Point defects in crystals that contain silicon and their calculated distance to the site's neighbours, substitution energy and change in volume per atom

The following table contains distance to the site's neighbours, substitution energy and change in volume per atom for 13 point defects in crystals that contain silicon. The values were calculated with UPET at the PET-OMAD-S level.

```
crystal    crystal structure                                                                defect  mean distance to neighbours (Å)  substitution energy (eV)  change in volume (%)
ZrCuSiAs              P4/nmm                                            Ta-doped, cell of 32 atoms                             2.70                      1.41                  -1.0
Si2CN4                  Aea2                                            Sn-doped, cell of 28 atoms                             1.89                      3.80                  -0.7
Si3GeO8                 P2/m                                            Al-doped, cell of 48 atoms                             1.87                     -2.67                   0.0
Ti3SiC2             P6_3/mmc                                            As-doped, cell of 48 atoms                             2.67                     -0.36                   0.2
HfSiC2                P6_3mc  Ga-doped, +0.8% biaxial strain in the (0001) plane, cell of 32 atoms                             2.10                      1.38                   0.2
CoNi2Si6                Immm                                            Al-doped, cell of 36 atoms                             2.38                     -0.23                   0.4
PdPtSi2               P2_1/m     Ge-doped, −3% biaxial strain in the (010) plane, cell of 32 atoms                             2.63                      0.39                   0.4
TiSi2                   Cmcm                                            Nb-doped, cell of 30 atoms                             2.67                      0.36                   0.5
Si5Ge5SnC                 Pm                                            Al-doped, cell of 24 atoms                             2.38                     -0.92                   0.6
Nb4FeSi               P4/mcc                                            Ga-doped, cell of 24 atoms                             2.67                      0.91                   0.6
Si5Ge3                  Pmm2   Sb-doped, +1.5% biaxial strain in the (001) plane, cell of 32 atoms                             2.58                      0.74                   1.0
SiGe                wurtzite                                            Bi-doped, cell of 36 atoms                             2.64                      1.35                   2.1
CoNi3Si8                Pmmm                                            Sn-doped, cell of 24 atoms                             2.45                      1.37                   3.4
```

The substitution energy ranges from -2.67 eV for Al-doped Si3GeO8 to 3.80 eV for Sn-doped Si2CN4. For these crystals, the distance to the site's neighbours cannot be judged from the substitution energy, as no clear trend is seen. The mean substitution energy amounts to -0.38 eV among the 4 crystals that contain germanium and to 1.00 eV among the rest.

The energies listed are for neutral defects, the atoms being exchanged with the pure elements.